Values of volume per atom, lattice parameter b and formation energy in crystals of space group C222 that contain tin

The volume per atom, lattice parameter b and formation energy in this table rest on calculations with r2SCAN in the unnamed code and cover 15 crystals of space group C222 that contain tin.

| crystal | volume per atom (Å³) | b (Å) | formation energy (eV/atom) |
|---|---|---|---|
| W2MoSn6 | 19.44 | 9.01 | 0.45 |
| WMo2Sn6 | 19.45 | 9.02 | 0.34 |
| Si2SnO6 | 16.12 | 9.54 | −2.46 |
| HfSn3O8 | 13.75 | 10.39 | −2.27 |
| CoAuSn8 | 23.69 | 11.42 | 0.05 |
| NiCuSn8 | 23.34 | 11.70 | 0.06 |
| ZnNiSn8 | 24.08 | 11.92 | 0.09 |
| Si3Sn9O16 | 14.38 | 11.98 | −1.83 |
| CuAuSn8 | 24.64 | 12.00 | 0.08 |
| Ge3Sn9O16 | 15.21 | 12.07 | −1.54 |
| AuSn2Sb2 | 26.43 | 12.40 | 0.12 |
| AuSn8Sb | 27.56 | 12.53 | 0.13 |
| AuSn2Bi2 | 27.97 | 12.61 | 0.10 |
| Sn2Se6C | 33.82 | 12.87 | 0.26 |
| Sn2Te6C | 43.79 | 14.22 | 0.46 |

A larger volume per atom generally goes along with a higher formation energy in this table, although the trend is not strict. CuAuSn8 runs against this trend. Its volume per atom is larger than that of W2MoSn6 (24.64 Å³ against 19.44 Å³), yet its formation energy is lower (0.08 eV/atom against 0.45 eV/atom). Of all entries, Sn2Te6C has the highest formation energy (0.46 eV/atom) and Si2SnO6 the lowest formation energy (−2.46 eV/atom).